**Calculated electron affinity, minimum direct gap and surface energy for films with (110) faces that contain selenium**

Each row below is one of 14 films with (110) faces that contain selenium, with its electron affinity, minimum direct gap and surface energy as calculated by Quantum ESPRESSO 7.5 using PBE.

```
crystal	crystal structure	film	electron affinity (eV)	minimum direct gap (eV)	surface energy (J/m²)
CaSeO3(110)	Pnma	10.3 Å	2.00	4.2	0.4
ZnSe2(110)	Pa-3	4.5 Å	4.27	1.2	0.2
GeSe2(110)	I-42d	15.0 Å	4.71	1.4	0.4
ZnSe(110)	zinc blende	6.1 Å	3.79	1.9	0.3
CdSe(110)	zinc blende	13.2 Å	4.60	1.1	0.3
ZnBeSe2(110)	I-42d	3.9 Å	3.05	3.1	0.3
Li3PSe2S2(110)	Fmm2	11.6 Å	3.72	2.2	0.3
GaCuSe2(110)	I-42d	4.0 Å	3.75	1.8	0.3
InCuSe2(110)	I-42d	8.3 Å	4.42	0.6	0.3
GeSnSe2(110)	Cmc2_1	4.2 Å	4.18	1.3	0.1
Sr2SeS(110)	P4/mmm	9.3 Å	2.07	2.5	0.4
KAg3Se2(110)	C2/m	4.2 Å	2.64	2.2	0.2
AlCuSe2(110)	I-42d	4.0 Å	3.33	2.5	0.3
TiSnSe4(110)	Imma	8.0 Å	5.54	0.2	0.2
```

The minimum direct gap spans from 0.2 eV for TiSnSe4(110) up to 4.2 eV for CaSeO3(110). Looking at minimum direct gap and electron affinity side by side, most crystals with a larger minimum direct gap show a smaller electron affinity. One exception is GeSe2(110). Its minimum direct gap is larger than that of ZnSe2(110) (1.4 eV against 1.2 eV), yet its electron affinity is larger (4.71 eV against 4.27 eV).